Each row of the table is one of 16 crystals of space group Fd-3m. The bulk modulus and volume per atom are given for each. The calculations used SevenNet-l3i5 and were run in SevenNet 0.13.0.

```
crystal	bulk modulus (GPa)	volume per atom (Å³)
SnTe2	17.06	35.46
SnSe2	27.87	28.47
TiO2	88.27	24.79
Sr2NF	52.63	19.34
La2Zr2O7	156.77	14.69
NiPd	160.46	13.43
Lu2Zr2O7	166.06	13.01
La2Mn2O7	168.81	12.76
CoRh	165.78	12.56
Sc2Hf2O7	167.95	12.17
Sc2Sn2O7	168.76	12.14
Lu2Mn2O7	188.42	11.02
Sc2Ti2O7	194.74	10.96
Ge3N4	217.17	10.27
TiVC2	262.55	9.56
Si3N4	347.27	8.44
```

For Si3N4 the bulk modulus is 347.27 GPa. No crystal in the table goes above that. For SnTe2 it is 17.06 GPa, and none goes below. The bulk modulus and the volume per atom tend to move in opposite directions in this table. A crystal with a higher bulk modulus will most often have a smaller volume per atom. A few may break the pattern. Not every pair follows the trend. For La2Mn2O7 the bulk modulus is 168.81 GPa and the volume per atom is 12.76 Å³. For Sc2Hf2O7 they are 167.95 GPa and 12.17 Å³. So La2Mn2O7 has the higher bulk modulus, but its volume per atom is larger. In this table, 3 crystals contain tin. Their mean bulk modulus is 71.23 GPa. The remaining crystals average 179.76 GPa.